### Birefringence, refractive index and band gap of crystals that contain oxygen

The table below lists birefringence, refractive index and band gap for 6 crystals that contain oxygen. All values were calculated with PBEsol in VASP.

```
crystal,structure,"birefringence, extraordinary less ordinary index",long-wavelength refractive index,band gap (eV)
TiSi3O8,P-4,0.0128,1.560,4.4
RbClO4,P4_2/nmc,0.0007,1.482,5.6
KScTi2O6,I-42m,0.0992,2.604,2.0
HfSiO4,P-6m2,0.0060,1.499,4.9
HfTi2GeO8,P3,-0.0197,1.653,3.6
LiAsO3,R-3,-0.2268,1.902,3.6
```

The band gap of RbClO4 is the largest here, 5.6 eV. The band gap of KScTi2O6 is the smallest, 2.0 eV. Band gap and refractive index mostly move in opposite directions. Where the band gap is larger, the refractive index is usually lower. Split the table by whether the crystals contain titanium. The 3 that do average 3.3 eV in band gap, the others 4.7 eV.

Band gaps calculated with PBEsol are usually smaller than measured ones.